## Computed substitution energy and maximum gap near the Fermi level of point defects in crystals that contain indium

Calculations with PBEsol, performed in GPAW 26.7.0, yield the substitution energy and maximum gap near the Fermi level of the 10 point defects in crystals that contain indium listed below.

<table>
<tr><th>crystal</th><th>crystal structure</th><th>defect</th><th>substitution energy (eV)</th><th>max. gap near the Fermi level (eV)</th></tr>
<tr><td>InAlSb2</td><td>P-4m2</td><td>Ni-doped, −2.25% biaxial strain in the (001) plane, cell of 32 atoms</td><td>0.9</td><td>0.2</td></tr>
<tr><td>In2CdSe4</td><td>P-42m</td><td>Ag-doped, cell of 28 atoms</td><td>1.7</td><td>0.7</td></tr>
<tr><td>Y3InN4</td><td>R-3m</td><td>Zr-doped, cell of 32 atoms</td><td>-0.1</td><td>0.7</td></tr>
<tr><td>Al2InAs3</td><td>C222</td><td>Ge-doped, cell of 24 atoms</td><td>1.5</td><td>0.8</td></tr>
<tr><td>AlInS3</td><td>R-3</td><td>Si-doped, cell of 30 atoms</td><td>2.2</td><td>0.9</td></tr>
<tr><td>InAlN2</td><td>I-42d</td><td>Sn-doped, +1.2% biaxial strain in the (001) plane, cell of 32 atoms</td><td>0.9</td><td>1.2</td></tr>
<tr><td>ScInCu2O4</td><td>P2/m</td><td>Si-doped, cell of 32 atoms</td><td>-1.3</td><td>1.2</td></tr>
<tr><td>NaInS2</td><td>R-3m</td><td>Se-doped, cell of 28 atoms</td><td>0.3</td><td>1.7</td></tr>
<tr><td>AlInO3</td><td>R32</td><td>Sn-doped, cell of 40 atoms</td><td>1.3</td><td>2.2</td></tr>
<tr><td>ScAl2InN4</td><td>I-4</td><td>Sn-doped, −1% biaxial strain in the (001) plane, cell of 32 atoms</td><td>1.3</td><td>2.3</td></tr>
</table>

The substitution energy gives no reliable indication of the maximum gap near the Fermi level in this set. The largest maximum gap near the Fermi level in the table belongs to Sn-doped ScAl2InN4, with 2.3 eV, and the smallest to Ni-doped InAlSb2, with 0.2 eV.

Only neutral defects are treated, and the pure elements serve as the source and sink of the exchanged atoms.